**Density and formation energy of crystals of space group I4/mmm: Calculated Values**

For 13 crystals of space group I4/mmm, the density and formation energy were calculated with OFR2 using VASP 6.6.1, and the table gives the results.

| crystal | density (g/cm³) | formation energy (eV/atom) |
|---|---|---|
| TiAl4Cu | 3.327 | -0.029 |
| Al4CuMo | 4.267 | -0.213 |
| V2Al | 5.148 | -0.206 |
| Al4CuW | 5.638 | -0.143 |
| LaN2 | 6.577 | -1.109 |
| V2Ga | 7.038 | -0.227 |
| V2In | 7.666 | 0.002 |
| V2Sn | 7.897 | -0.088 |
| Nb7Mo | 8.939 | -0.032 |
| TaNb7 | 9.760 | -0.005 |
| Nb7W | 9.970 | -0.017 |
| Ta2Cu3 | 13.131 | 0.110 |
| Ta2Ag3 | 13.455 | 0.301 |

Crystals with a higher formation energy mostly have a higher density as well. The tendency fails for TiAl4Cu and V2Ga. Although TiAl4Cu has the higher formation energy, -0.029 eV/atom against -0.227 eV/atom, its density of 3.327 g/cm³ is lower than the 7.038 g/cm³ of V2Ga. Of the crystals listed, 3 contain tantalum. Their mean density is 12.115 g/cm³, while that of the others is 6.647 g/cm³.